The density and lattice parameter b of crystals of space group Amm2 that contain sulfur from calculations

This table gives calculated density and lattice parameter b for 10 crystals of space group Amm2 that contain sulfur. All values come from MACE-MPA-0+D3(BJ) calculations that we run in MACE.

```
crystal       density (g/cm³)  b (Å)
Zn4SeS3                   4.5  7.716
MgZn3SeS3                 3.9  7.813
Mg2Zn2SeS3                3.4  7.894
Zn3HgSe2S2                5.7  7.950
Mg3ZnSeS3                 2.9  7.983
ZrTi3S6O2                 3.7  8.259
ZrTi3S5O3                 3.6  8.288
Zn2Cd2Te2SeS              5.4  8.558
Zr3HfS8                   4.8  8.743
Zr2HfTiS8                 4.2  9.978
```

The highest density we find is that of Zn3HgSe2S2, 5.7 g/cm³, and the lowest density is that of Mg3ZnSeS3, 2.9 g/cm³. For this set of crystals, knowing the density tells us little about the lattice parameter b. Taking the 3 crystals that contain magnesium as one group, we obtain a mean density of 3.4 g/cm³. The other crystals give 4.6 g/cm³.